# The mean nearest-neighbour distance and band gap of crystals of space group P4/nmm that contain fluorine

The mean nearest-neighbour distance and band gap of 13 crystals of space group P4/nmm that contain fluorine are listed below. They were computed with GPAW, using PBEsol.

```
crystal  mean nearest-neighbour distance (Å)  band gap (eV)
CaHF                                    2.34          2.435
ZrNF                                    2.22          2.090
PbIF                                    2.80          1.793
BaMgAsF                                 2.66          1.476
BaCdPF                                  2.65          1.049
SrCdAsF                                 2.62          0.911
BaCdAsF                                 2.70          0.905
CaMnAsF                                 2.39          0.198
BaCdBiF                                 2.83          0.157
BaMnPF                                  2.42          0.000
BaCoPF                                  2.40          0.000
In2PF                                   2.53          0.000
In2AsF                                  2.60          0.000
```

In this table, the mean nearest-neighbour distance and the band gap show no clear relation. If only the 4 crystals that contain phosphorus are counted, the mean band gap is 0.262 eV. The other crystals give a mean of 1.107 eV.